Calculations with PBE in GPAW 26.7.0 gave the density and volume per atom of 18 crystals of space group Cm. These values are collected in the table. The mean atomic mass was worked out from the formula. The calculations did not produce it.

```json
[
  {"crystal": "Ga2Ni3Sn2", "density (g/cm³)": 7.960, "mean atomic mass (u)": 79, "volume per atom (Å³)": 16.48},
  {"crystal": "Li4Cu3Au3Ge2", "density (g/cm³)": 7.870, "mean atomic mass (u)": 80, "volume per atom (Å³)": 16.78},
  {"crystal": "Hg6Se5S", "density (g/cm³)": 7.470, "mean atomic mass (u)": 136, "volume per atom (Å³)": 30.20},
  {"crystal": "BaPbBiSbS6", "density (g/cm³)": 5.320, "mean atomic mass (u)": 87, "volume per atom (Å³)": 27.08},
  {"crystal": "Sr2Pb2As3Cl3", "density (g/cm³)": 5.221, "mean atomic mass (u)": 92, "volume per atom (Å³)": 29.28},
  {"crystal": "Si4Ge2Sn3C5", "density (g/cm³)": 5.114, "mean atomic mass (u)": 48, "volume per atom (Å³)": 15.63},
  {"crystal": "AlGa2InAs4", "density (g/cm³)": 4.796, "mean atomic mass (u)": 73, "volume per atom (Å³)": 25.14},
  {"crystal": "Al2InN3", "density (g/cm³)": 4.750, "mean atomic mass (u)": 35, "volume per atom (Å³)": 12.28},
  {"crystal": "NaZrTiBiO6", "density (g/cm³)": 4.689, "mean atomic mass (u)": 47, "volume per atom (Å³)": 16.54},
  {"crystal": "MgZn3Se4", "density (g/cm³)": 4.567, "mean atomic mass (u)": 67, "volume per atom (Å³)": 24.38},
  {"crystal": "Al4GaBAs6", "density (g/cm³)": 4.024, "mean atomic mass (u)": 53, "volume per atom (Å³)": 21.94},
  {"crystal": "Rb2Sn4Br5Cl5", "density (g/cm³)": 3.786, "mean atomic mass (u)": 76, "volume per atom (Å³)": 33.51},
  {"crystal": "Si3GeC4", "density (g/cm³)": 3.739, "mean atomic mass (u)": 26, "volume per atom (Å³)": 11.38},
  {"crystal": "BaSrAl7Ga", "density (g/cm³)": 3.510, "mean atomic mass (u)": 48, "volume per atom (Å³)": 22.88},
  {"crystal": "Si8Ge2SnC", "density (g/cm³)": 3.450, "mean atomic mass (u)": 42, "volume per atom (Å³)": 20.08},
  {"crystal": "Mg6Se5S", "density (g/cm³)": 3.025, "mean atomic mass (u)": 48, "volume per atom (Å³)": 26.20},
  {"crystal": "Si13Ge3", "density (g/cm³)": 2.870, "mean atomic mass (u)": 36, "volume per atom (Å³)": 21.08},
  {"crystal": "Si9C", "density (g/cm³)": 2.426, "mean atomic mass (u)": 26, "volume per atom (Å³)": 18.12}
]
```

The density tends to follow the mean atomic mass. It is mostly higher where the mean atomic mass is higher. Check Rb2Sn4Br5Cl5 and Si4Ge2Sn3C5 for yourself. Rb2Sn4Br5Cl5 has the higher mean atomic mass (76 u, against 48 u for Si4Ge2Sn3C5), yet its density (3.786 g/cm³) is lower than that of Si4Ge2Sn3C5 (5.114 g/cm³). Density is mean atomic mass divided by volume per atom. Rb2Sn4Br5Cl5 has the higher mean atomic mass. Its volume per atom is also larger, 33.51 Å³ against 15.63 Å³ for Si4Ge2Sn3C5. The volume difference is large enough to make Rb2Sn4Br5Cl5 the less dense crystal. Another counterexample is BaSrAl7Ga compared with Al2InN3. BaSrAl7Ga has the higher mean atomic mass (48 u vs. 35 u). Its density is lower (3.510 g/cm³ vs. 4.750 g/cm³). BaSrAl7Ga has the heavier atoms, yet it is the less dense of the two. Its atoms take up more room: 22.88 Å³ per atom against 12.28 Å³ for Al2InN3. That accounts for it, since density is mean atomic mass over volume per atom. The crystals that contain silicon number 5. They have a mean density of 3.520 g/cm³. For the rest it is 5.153 g/cm³.

Volumes from PBE are usually slightly too large. The densities are slightly too low as a result. Not every crystal here is known to be makeable. Some exist only on paper. Calculations like these cannot settle that.